### Memo on Poisson's ratio, Young's modulus, volume per atom and Debye temperature of crystals of two elements

The Poisson's ratio, Young's modulus, volume per atom and Debye temperature of 15 crystals of two elements are tabulated below. I obtained them from calculations with MACE-MPA-0, carried out in MACE.

\begin{tabular}{lrrrrr}
\hline
crystal & structure & Poisson's ratio & Young's modulus (GPa) & volume per atom (Å³) & elastic Debye temperature (K) \\
\hline
LaSb & rock salt & 0.24 & 77.9 & 35.346 & 228.0 \\
YAg & CsCl type & 0.29 & 77.1 & 24.377 & 241.9 \\
AuS & rock salt & 0.39 & 69.2 & 18.314 & 197.5 \\
Nb5W & P2/m & 0.44 & 76.1 & 17.849 & 210.3 \\
TaS & I4\_1md & 0.31 & 305.8 & 15.212 & 426.1 \\
Al3Cu & Cmmm & 0.36 & 78.2 & 15.012 & 364.2 \\
ZrCo2 & cubic Laves & 0.38 & 122.2 & 13.888 & 322.5 \\
FeRu7 & Fm-3m & 0.24 & 438.1 & 13.744 & 539.3 \\
TaFe3 & Fm-3m & 0.33 & 202.0 & 12.993 & 370.9 \\
Cu3Ir & P6\_3/mmc & 0.36 & 135.7 & 12.637 & 286.3 \\
SnO2 & P4\_2/mnm & 0.29 & 218.2 & 12.534 & 509.6 \\
Co2Ir & P3m1 & 0.29 & 332.6 & 12.397 & 438.1 \\
Fe3Ni2 & Immm & 0.32 & 172.9 & 11.531 & 417.4 \\
CoCu & I4\_1/amd & 0.31 & 187.1 & 11.460 & 419.5 \\
Sc2O3 & P-3m1 & 0.38 & 118.8 & 11.256 & 487.9 \\
\hline
\end{tabular}

In general, a higher Debye temperature goes with a smaller volume per atom in this set, with some exceptions. I find that TaS and Cu3Ir break the tendency. TaS has the higher Debye temperature (426.1 K to 286.3 K), while its volume per atom, 15.212 Å³, is larger than that of Cu3Ir, 12.637 Å³.